**Table: maximum atomic spin moment, defect formation energy and maximum gap near the Fermi level for point defects in crystals that contain potassium**

The following table gives the maximum atomic spin moment, defect formation energy and maximum gap near the Fermi level of 9 point defects in crystals that contain potassium. Every value in it was calculated with PBE in VASP 6.6.1.

\begin{tabular}{lrrrrr}
\hline
crystal & crystal structure & defect & max. spin moment of an atom (μB) & defect formation energy (eV) & max. gap near the Fermi level (eV) \\
\hline
RbKIBr & P4/mmm & I vacancy, cell of 31 atoms & 0.0 & 3.583 & 3.255 \\
KH3F4 & R-3c & F vacancy (next to 3 H), cell of 31 atoms & 0.1 & 6.196 & 4.923 \\
KNaCl2 & R-3m & K vacancy, cell of 27 atoms & 0.1 & 4.952 & 5.005 \\
K3BrCl2 & P-6m2 & K vacancy (next to 6 Cl), cell of 23 atoms & 0.1 & 4.616 & 4.718 \\
K4ZnP2 & R-3m & Zn vacancy, cell of 27 atoms & 0.3 & 2.859 & 0.498 \\
KNaBr2F8 & I422 & Br interstitial, cell of 25 atoms & 0.3 & 1.389 & 1.791 \\
KLiTa2O6 & Pmm2 & Ta vacancy, cell of 29 atoms & 0.4 & 13.618 & 1.940 \\
K2TaNbO6 & Fm-3m & O interstitial, cell of 31 atoms & 1.2 & 4.581 & 1.081 \\
KCrP2S7 & C2 & P-on-S antisite (site 3 of 4), cell of 33 atoms & 2.8 & 1.494 & 0.699 \\
\hline
\end{tabular}

At one end of the range in maximum gap near the Fermi level stands the K vacancy in KNaCl2 with 5.005 eV, at the other the Zn vacancy in K4ZnP2 with 0.498 eV. As a rough rule, the larger the maximum atomic spin moment, the smaller the maximum gap near the Fermi level, with some exceptions. Not every pair fits. For the F vacancy in KH3F4 and the I vacancy in RbKIBr the maximum atomic spin moment is 0.1 μB and 0.0 μB, the maximum gap near the Fermi level 4.923 eV and 3.255 eV, so the F vacancy in KH3F4 has the larger maximum gap near the Fermi level in spite of its larger maximum atomic spin moment. Here is another case that does not fit. Compared with the Zn vacancy in K4ZnP2, the O interstitial in K2TaNbO6 has the larger maximum atomic spin moment, 1.2 μB against 0.3 μB, and still its maximum gap near the Fermi level is larger: 1.081 eV as opposed to 0.498 eV. Every defect considered is neutral, and I measure its energy against the pure elements as the source and sink of atoms.